# Crystals of space group Pmm2: formation energy, lattice parameter c and band gap

The table lists the formation energy, lattice parameter c and band gap of 6 crystals of space group Pmm2. We calculate all values with WC in Quantum ESPRESSO 7.5.

| crystal | formation energy (eV/atom) | c (Å) | band gap (eV) |
|---|---|---|---|
| CaZr2PbO6 | -2.90 | 4.30 | 3.2 |
| CaTi2PbO6 | -2.81 | 4.43 | 2.4 |
| YAgTeS | -1.07 | 4.51 | 0.2 |
| GaBAsP | -0.08 | 5.25 | 0.0 |
| AlGaAsP | -0.43 | 5.56 | 1.1 |
| GaInAsP | -0.25 | 5.80 | 0.2 |

The band gap and the formation energy mostly move in opposite directions: a larger band gap usually comes with a lower formation energy. AlGaAsP does not follow this trend. Its band gap is larger than that of YAgTeS (1.1 eV against 0.2 eV), but its formation energy is higher (-0.43 eV/atom against -1.07 eV/atom). The mean formation energy is -0.25 eV/atom for the 3 crystals that contain arsenic, compared with -2.26 eV/atom for the rest of the table. GaBAsP has the highest formation energy in the table (-0.08 eV/atom), and CaZr2PbO6 has the lowest formation energy (-2.90 eV/atom).

These calculations cannot tell whether every crystal here can actually be made. Some exist only on paper.